The table lists the change in volume per atom, distance to the site's neighbours and density of states near the Fermi level of 12 point defects in crystals that contain nitrogen, calculated with PBEsol in Quantum ESPRESSO 7.5.

| crystal | crystal structure | defect | change in volume (%) | mean distance to neighbours (Å) | DOS within 0.4 eV of the Fermi level (states/eV per atom) |
|---|---|---|---|---|---|
| TaMoCN | P-6m2 | Cl-doped, cell of 32 atoms | 4.88 | 2.65 | 0.4 |
| TiWCN | P3m1 | 11.1% Zr | 1.28 | 2.25 | 0.4 |
| Zr4TiN5 | R-3m | 20% S | 9.17 | 2.63 | 0.4 |
| ZrTiN2 | R-3m | 14.3% V | −0.56 | 2.14 | 0.4 |
| HfTi3N4 | Cmmm | 16.7% Zr, +1% biaxial strain in the (001) plane | 1.96 | 2.18 | 0.4 |
| ZrHfTiN3 | P3m1 | 16.7% P | 8.42 | 2.60 | 0.3 |
| Zr2HfNbN4 | P-6m2 | O-doped, cell of 32 atoms | 0.16 | 2.29 | 0.3 |
| HfTiCN | R3m | P-doped, cell of 28 atoms | 3.45 | 2.39 | 0.3 |
| ZrHf3N4 | Pm-3m | S-doped, cell of 32 atoms | 3.00 | 2.44 | 0.3 |
| Zr3CN2 | C2/m | S-doped, cell of 24 atoms | 3.65 | 2.47 | 0.3 |
| Ta2NbN3 | P-6 | 25% Zr | 1.60 | 2.11 | 0.1 |
| ScN | rock salt | S-doped, cell of 32 atoms | 3.06 | 2.40 | 0.1 |

Crystals with a larger distance to the site's neighbours mostly have a larger change in volume per atom as well. An exception: O-doped Zr2HfNbN4, with a larger distance to the site's neighbours than HfTi3N4 with 16.7% Zr (2.29 Å against 2.18 Å), has a change in volume per atom of 0.16 %, which is smaller than the 1.96 % of HfTi3N4 with 16.7% Zr.